Using GPAW 26.7.0 with PBE, we computed the change in volume per atom, distance to the site's neighbours and density of states near the Fermi level of 6 point defects in crystals that contain aluminium. The table gives the values.

```
crystal   crystal structure                                           defect  change in volume (%)  mean distance to neighbours (Å)  DOS within 0.4 eV of the Fermi level (states/eV per atom)
Mn2Al5               P4/mbm                                           25% Zn                   2.9                             2.78                                                      0.457
TiAlPdAs             Pmn2_1                                           25% Zn                   0.5                             2.86                                                      0.737
TaNbAl6              P4/mmm                                         8.33% Zn                   0.0                             2.82                                                      0.226
MgAl3B8              P6/mmm                                          3.12% C                  −0.2                             1.70                                                      0.117
Al5CuW2                Cmmm  25% Cr, +1.6% biaxial strain in the (110) plane                  −0.5                             2.82                                                      0.277
CaAl2           cubic Laves                                           25% Zr                  −5.6                             3.26                                                      0.470
```

Of the crystals in the table, TiAlPdAs with 25% Zn had the highest density of states near the Fermi level (0.737 states/eV per atom) and MgAl3B8 with 3.12% C the lowest density of states near the Fermi level (0.117 states/eV per atom). As a tendency, a higher density of states near the Fermi level went with a larger distance to the site's neighbours in this table. Mn2Al5 with 25% Zn and TaNbAl6 with 8.33% Zn went against the tendency. The density of states near the Fermi level was higher for Mn2Al5 with 25% Zn (0.457 states/eV per atom) than for TaNbAl6 with 8.33% Zn (0.226 states/eV per atom), while the distance to the site's neighbours of Mn2Al5 with 25% Zn (2.78 Å) was smaller than that of TaNbAl6 with 8.33% Zn (2.82 Å).